Calculated values (HSE06, VASP 6.6.1) of the net spin moment per atom and band gap for 8 crystals that contain titanium follow. The crystal structures were relaxed beforehand with r2SCAN. Mean atomic mass comes from the formula alone, not from the calculations.

| crystal | net moment per atom (μB) | band gap (eV) | mean atomic mass (u) |
|---|---|---|---|
| TiNiO3 (R-3) | 0.4 | 3.94 | 30.9 |
| TiMnO3 (R3c) | 1.0 | 2.77 | 30.2 |
| HfTi2VO8 (Imm2) | 0.1 | 2.51 | 37.8 |
| Ti3VO8 (C222) | 0.1 | 2.36 | 26.9 |
| Ti3VO8 (Immm) | 0.1 | 2.35 | 26.9 |
| Ti3VO8 (Cmmm) | 0.1 | 2.31 | 26.9 |
| TiFeO3 (R-3) | 0.8 | 1.90 | 30.3 |
| TiIrO3 (R3c) | 0.2 | 0.00 | 57.6 |

Sorting by band gap gives no recognisable order in net spin moment per atom. The largest band gap in the table belongs to TiNiO3 (3.94 eV), the smallest to TiIrO3 (0.00 eV).